Calculated lattice parameter b and mean nearest-neighbour distance for 16 crystals of space group P2/m that contain nitrogen (PBEsol, Quantum ESPRESSO 7.5). Mean atomic mass comes straight from the formula, not from the calculations.

```
crystal     b (Å)  mean atomic mass (u)  mean nearest-neighbour distance (Å)
La4H3N3      4.00                  60.1                                2.441
La4H2N3F     3.96                  61.9                                2.433
La4N3F3      3.96                  65.5                                2.432
YIn5N6       3.33                  62.3                                2.307
Zr3Hf3CN5    3.21                  74.3                                2.254
YSc5N6       3.21                  33.1                                2.237
Zr6HfTiN8    3.18                  55.4                                2.235
HfNbMo2N4    2.92                  64.9                                2.189
ZrHfTiRuN4   3.19                  59.3                                2.173
ZrHfRu2N4    3.28                  66.0                                2.169
Hf3Ti3CN5    3.11                  63.4                                2.159
ScGa2InN4    3.13                  44.4                                2.152
ZrTi2NbN4    3.06                  42.0                                2.141
Ta2W2CN      3.05                 125.9                                2.124
Ta2Mo2CN     3.05                  96.6                                2.118
ScAl2InN4    3.06                  33.7                                2.107
```

The lattice parameter b broadly follows the mean nearest-neighbour distance: a larger mean nearest-neighbour distance usually comes with a larger lattice parameter b. The trend fails for HfNbMo2N4 and ScGa2InN4. Although the mean nearest-neighbour distance of HfNbMo2N4 is larger (2.189 Å, against 2.152 Å), its lattice parameter b is smaller, at 2.92 Å against 3.13 Å. Of all entries, La4H3N3 shows the largest mean nearest-neighbour distance (2.441 Å) and ScAl2InN4 the smallest (2.107 Å).